Minimum direct gaps for a set of crystals of two elements

We report the minimum direct gaps of 8 crystals of two elements, calculated at the G0W0@PBE level with ABINIT. Geometry relaxation had been carried out with PBE before these calculations. The formula alone determines the mean atomic mass listed in the table.

| crystal | mean atomic mass (u) | minimum direct gap (eV) |
|---|---|---|
| InP (zinc blende) | 73 | 1.029 |
| CdSe (wurtzite) | 96 | 1.149 |
| AlAs (wurtzite) | 51 | 2.337 |
| Li2Se (antifluorite) | 31 | 4.914 |
| KI (CsCl type) | 83 | 5.477 |
| BeO (wurtzite) | 13 | 10.096 |
| MgF2 (rutile) | 21 | 11.131 |
| LiF (rock salt) | 13 | 13.299 |

Across the set, minimum direct gap spans 1.029 eV (InP) to 13.299 eV (LiF). Where the mean atomic mass is higher, the minimum direct gap is usually smaller. For KI and AlAs, the trend is reversed: 83 u against 51 u in mean atomic mass, but 5.477 eV against 2.337 eV in minimum direct gap, so the minimum direct gap of KI is larger.